Computed elastic constant C13, density and Debye temperature of crystals that contain sodium

Calculations with SevenNet-0+D3(BJ) in SevenNet supplied the elastic constant C13, density and Debye temperature shown here for 8 crystals that contain sodium.

<table>
<tr><th>crystal</th><th>structure</th><th>C13 (GPa)</th><th>density (g/cm³)</th><th>elastic Debye temperature (K)</th></tr>
<tr><td>NaNbO3</td><td>R3c</td><td>70.87</td><td>4.45</td><td>454.75</td></tr>
<tr><td>NaZr2BiO6</td><td>P4/mmm</td><td>108.91</td><td>6.01</td><td>427.90</td></tr>
<tr><td>K3NaTe2O8</td><td>P-3m1</td><td>13.20</td><td>3.53</td><td>243.90</td></tr>
<tr><td>KNa4LiSb2</td><td>R-3m</td><td>11.91</td><td>2.77</td><td>191.83</td></tr>
<tr><td>NaTaO2</td><td>P6_3/mmc</td><td>93.89</td><td>9.06</td><td>447.46</td></tr>
<tr><td>NaSn2BiO6</td><td>P4/mmm</td><td>96.70</td><td>7.05</td><td>461.57</td></tr>
<tr><td>KNa4AuSb2</td><td>R-3m</td><td>14.61</td><td>4.31</td><td>129.65</td></tr>
<tr><td>NaLiTa2O6</td><td>R3</td><td>78.86</td><td>7.13</td><td>462.29</td></tr>
</table>

NaZr2BiO6 has the highest elastic constant C13 in the table, at 108.91 GPa, and KNa4LiSb2 the lowest, at 11.91 GPa. Sorting by elastic constant C13 shows a tendency: the higher the elastic constant C13, the higher the density, with some departures. Consider NaZr2BiO6 and NaTaO2. Although the elastic constant C13 of NaZr2BiO6 is higher (108.91 GPa against 93.89 GPa), its density is lower: 6.01 g/cm³ against 9.06 g/cm³. Mean elastic constant C13: 13.24 GPa for the 3 crystals that contain potassium, 89.85 GPa for the others.